**Computed density and mean nearest-neighbour distance for a set of crystals that contain bromine**

Using PET-MAD-S 1.6 calculations run in UPET 0.3.1, the density and mean nearest-neighbour distance were determined for 11 crystals that contain bromine. The results are shown below. The column for the mean atomic mass requires no calculation, as its values are determined by the chemical formula alone.

| crystal | structure | density (g/cm³) | mean nearest-neighbour distance (Å) | mean atomic mass (u) |
|---|---|---|---|---|
| Li2BrF | Pmmn | 3.226 | 2.21 | 28.20 |
| Cu2BrCl | P3m1 | 4.837 | 2.35 | 60.61 |
| ScP2S4Br | P4/mmm | 2.755 | 2.40 | 39.38 |
| La2BrNF2 | P-6m2 | 5.391 | 2.54 | 68.29 |
| NaAgBrCl | R3m | 4.337 | 2.83 | 61.55 |
| Na4BrCl3 | Pm-3m | 2.499 | 2.85 | 34.78 |
| Cs2LiInBr6 | Fm-3m | 4.436 | 2.93 | 86.70 |
| K2SnI4BrCl | I4mm | 3.948 | 2.97 | 91.10 |
| Na2InBr2Cl | P3m1 | 3.513 | 2.97 | 59.34 |
| Na3YBr6 | Fm-3m | 3.069 | 3.00 | 63.73 |
| Cs2CdHgBr6 | P-3m1 | 4.946 | 3.01 | 105.82 |

The density ranges from 2.499 g/cm³ for Na4BrCl3 to 5.391 g/cm³ for La2BrNF2. In these crystals, a higher mean atomic mass generally goes along with a higher density. Comparing K2SnI4BrCl with Cu2BrCl shows a departure from the tendency: K2SnI4BrCl has the higher mean atomic mass (91.10 u versus 60.61 u) but the lower density (3.948 g/cm³ versus 4.837 g/cm³). Although the atoms of K2SnI4BrCl are heavier than those of Cu2BrCl, K2SnI4BrCl is the less dense of the two. This is because its volume per atom is larger, 38.31 Å³ compared with 20.81 Å³, and density is mean atomic mass divided by volume per atom. The same kind of departure appears for ScP2S4Br and Li2BrF. The mean atomic mass is higher for ScP2S4Br than for Li2BrF (39.38 u and 28.20 u), and yet the density of ScP2S4Br is lower (2.755 g/cm³, compared with 3.226 g/cm³). The heavier atoms of ScP2S4Br would by themselves make it denser than Li2BrF. They are, however, spread over more room (23.74 Å³ per atom against 14.51 Å³), and this more than compensates, so that ScP2S4Br ends up with the lower density. Separating the table into the 4 crystals that contain sodium and the rest gives mean values of the density of 3.354 g/cm³ and 4.220 g/cm³ respectively.